**Crystals with the antifluorite structure: effective electron mass and band gap**

We calculated the effective electron mass and band gap of 10 crystals with the antifluorite structure with GLLB-SC, using GPAW 26.7.0, and collected the results in the table below. The geometries used here had been relaxed with PBEsol first. The mean atomic mass comes straight from the formula, not from the calculations.

```
crystal	electron mass (mₑ)	band gap (eV)	mean atomic mass (u)
Li2S	0.42	6.0	15
Na2S	0.38	5.7	26
Li2Se	0.39	5.2	31
K2S	0.45	6.1	37
Na2Se	0.31	4.8	42
Li2Te	0.36	4.3	47
K2Se	0.41	5.5	52
Na2Te	0.28	4.5	58
K2Te	0.37	5.3	69
Rb2Se	0.39	5.1	83
```

The effective electron mass mostly goes up with the band gap. K2Te and Rb2Se go against this. K2Te has the larger band gap (5.3 eV against 5.1 eV), yet its effective electron mass is smaller (0.37 mₑ against 0.39 mₑ). Swapping one element for the next one down its group does not move the effective electron mass the same way each time: Li2Te 0.36 mₑ, Na2Te 0.28 mₑ, K2Te 0.37 mₑ.